### Formation energy and volume per atom of crystals that contain gold

For 8 crystals that contain gold, we calculate the formation energy and volume per atom with rev-vdW-DF2, running the calculations in CP2K, and collect the results in the table below. One column, the mean atomic mass, stands apart: the formula determines it, not the calculations.

```
crystal               formation energy (eV/atom)  mean atomic mass (u)  volume per atom (Å³)
Au2ICl (P4mm)                              -0.03                 139.1                 26.11
Au6SnSb (Pmm2)                              0.03                 177.8                 20.31
InAuTeS (I2_12_12_1)                       -0.20                 117.9                 28.97
TaNbAu2S6 (Pmc2_1)                         -0.71                  86.0                 21.33
TiAu (P4/nmm)                              -0.49                 122.4                 16.80
AuBiTe2 (P3m1)                              0.10                 165.3                 37.43
AuBiS2 (P3m1)                              -0.03                 117.5                 27.03
Au3N (ReO3 type)                            0.89                 151.2                 19.81
```

Where the formation energy is higher, the mean atomic mass tends to be higher too. Compare AuBiS2 with TiAu. The formation energy is higher for AuBiS2, -0.03 eV/atom against -0.49 eV/atom, and still the mean atomic mass of AuBiS2 is lower: 117.5 u against 122.4 u.